Here we give calculated substitution energy and distance to the site's neighbours for 12 aluminium-doped crystals that contain carbon. All values come from PET-OMat-S runs in UPET.

| crystal | crystal structure | defect | substitution energy (eV) | mean distance to neighbours (Å) |
|---|---|---|---|---|
| Si6Ge5C | Cm | Al-doped, cell of 36 atoms | 0.2 | 2.43 |
| Si2Ge3C | P3m1 | Al-doped, cell of 54 atoms | 0.6 | 2.38 |
| SnC | wurtzite | Al-doped, cell of 36 atoms | -1.0 | 2.07 |
| Si3C | P-4m2 | Al-doped, cell of 32 atoms | -0.3 | 2.06 |
| NbSi3C4 | P3m1 | Al-doped, cell of 32 atoms | 0.4 | 2.01 |
| Si3GeC2 | Cm | Al-doped, cell of 24 atoms | -0.3 | 2.01 |
| Si4SnC5 | R3m | Al-doped, cell of 40 atoms | 1.0 | 2.01 |
| SiC | zinc blende | Al-doped, cell of 54 atoms | 1.4 | 1.99 |
| SiGe2C | P3m1 | Al-doped, cell of 36 atoms | 0.2 | 1.96 |
| SnC7 | P-43m | Al-doped, cell of 32 atoms | -4.0 | 1.83 |
| SiCO4 | C222_1 | Al-doped, cell of 24 atoms | -3.8 | 1.74 |
| CdCN2 | R-3m | Al-doped, cell of 64 atoms | 2.2 | 1.73 |

Comparing distance to the site's neighbours with substitution energy across the table reveals no clear pattern. Mean distance to the site's neighbours: 2.19 Å for the 4 crystals that contain germanium, 1.93 Å for the others.

For the defect energies, atoms are exchanged with the pure elements, and every defect is neutral.